**Table of minimum direct gaps for crystals that contain beryllium**

We calculate the minimum direct gaps of 7 crystals that contain beryllium with LDA in GPAW, and the table below gives the results. A relaxation with PBEsol provides the crystal structures for these calculations. We take the mean atomic mass from the formula, not from the calculations.

```
crystal     structure  minimum direct gap (eV)  mean atomic mass (u)
BeSe        NiAs type                      2.9                    44
ZnBeS2          P-4m2                      3.2                    35
ZnBeTeSe          R3m                      1.4                    70
ZnBeS2           P3m1                      3.1                    35
CsBe2BO3F2        R32                      5.8                    28
Be3CdTe4           Cm                      1.7                    81
MgBe2N2         P-3m1                      5.1                    14
```

The minimum direct gap is largest for CsBe2BO3F2, at 5.8 eV, and smallest for ZnBeTeSe, at 1.4 eV. As a tendency, the table pairs a larger minimum direct gap with a lower mean atomic mass. CsBe2BO3F2 and MgBe2N2 go against this tendency. The minimum direct gap of CsBe2BO3F2 is larger (5.8 eV against 5.1 eV), yet its mean atomic mass is higher (28 u against 14 u).